**Comparison of crystals of space group P1 by calculated lattice parameter a, density and band gap**

The table reports lattice parameter a, density and band gap for 7 crystals of space group P1. These values were not measured but calculated, with PW91 in SIESTA.

```
crystal	a (Å)	density (g/cm³)	band gap (eV)
Si2GeSnO8	4.97	3.5	2.74
GeO2	5.14	3.0	3.43
SiO2	4.95	1.9	6.26
SnO2	5.74	3.1	2.20
La12Mg2InPb	6.86	6.2	0.00
SiSn6Pb5	4.74	6.4	0.00
TiO2	5.53	1.8	3.57
```

The lattice parameter a and the band gap do not appear to be related in any systematic way here. Along the series SiO2 4.95 Å, GeO2 5.14 Å, SnO2 5.74 Å, in which one element is replaced by the next member of its group, the lattice parameter a rises at each step. The largest lattice parameter a in the table is found for La12Mg2InPb (6.86 Å), and the smallest lattice parameter a for SiSn6Pb5 (4.74 Å). For the remaining crystals the mean lattice parameter a is 5.82 Å, whereas for the 3 crystals that contain silicon it is 4.89 Å.